Arsenic vacancies: outward shift of the neighbours and maximum shift of a host atom

In this section we compare 9 arsenic vacancies. With MACE-MPA-0 in MACE 0.3.16, we calculate their outward shift of the neighbours and maximum shift of a host atom, which the table lists.

```
crystal	crystal structure	defect	mean outward shift of neighbours (Å)	max. shift of a host atom (Å)
Ga3SbAsP	P3m1	As vacancy, cell of 23 atoms	-0.538	1.762
In5As2P3	R3m	As vacancy (site 2 of 2), cell of 29 atoms	-0.462	0.499
In2AsP	R3m	As vacancy (site 1 of 2), cell of 31 atoms	-0.455	0.491
AlGa2As3	Cmc2_1	As vacancy (next to 2 Al and 2 Ga), cell of 35 atoms	-0.388	0.456
Al5As4P	Cm	As vacancy (site 3 of 4), cell of 29 atoms	-0.356	0.402
Al4As3P	Cm	As vacancy (site 4 of 4), cell of 31 atoms	-0.337	0.418
SbAs	R3m	As vacancy, cell of 31 atoms	-0.195	0.198
Sb2AsS2	C2/m	As vacancy, cell of 29 atoms	-0.141	1.103
SrNi2As2	I4/mmm	As vacancy, +3% biaxial strain in the (001) plane, cell of 24 atoms	0.564	0.573
```

Sorting the crystals by maximum shift of a host atom does not bring the outward shift of the neighbours into any clear order. Taking the 3 crystals that contain antimony as one group, we obtain a mean maximum shift of a host atom of 1.021 Å. The other crystals give 0.473 Å. At 1.762 Å, the maximum shift of a host atom of the As vacancy in Ga3SbAsP is the largest maximum shift of a host atom in the table. The smallest maximum shift of a host atom belongs to the As vacancy in SbAs, with 0.198 Å.